The table gives formation energy and volume per atom for 11 crystals of space group P3m1 that contain arsenic, calculated with PBE+D3 in CP2K. The column of mean atomic mass needs no calculation, only the formula.

| crystal | formation energy (eV/atom) | volume per atom (Å³) | mean atomic mass (u) |
|---|---|---|---|
| AlIn2Sb2As | −0.1692 | 31.57 | 95.84 |
| In3As2P | −0.2433 | 28.11 | 87.55 |
| In6AsP5 | −0.2754 | 26.63 | 76.56 |
| AlIn3As3N | −0.1800 | 24.05 | 76.28 |
| Al3As2P | −0.5374 | 22.27 | 43.63 |
| Ga3Sb2As | −0.2157 | 27.66 | 87.94 |
| Ga2SbAs | −0.2260 | 26.57 | 84.03 |
| Ga3As2P | −0.3940 | 22.47 | 65.00 |
| AlSbAsP | −0.1044 | 27.25 | 63.66 |
| Al3Sb2As | −0.2501 | 27.59 | 66.56 |
| Ga2InAs2P | −0.3183 | 24.34 | 72.51 |

The volume per atom and the mean atomic mass broadly rise together in this table. One exception: AlSbAsP has a larger volume per atom than AlIn3As3N, 27.25 Å³ against 24.05 Å³, but a lower mean atomic mass, 63.66 u against 76.28 u. The 5 crystals that contain antimony have a mean volume per atom of 28.13 Å³. The others average 24.64 Å³.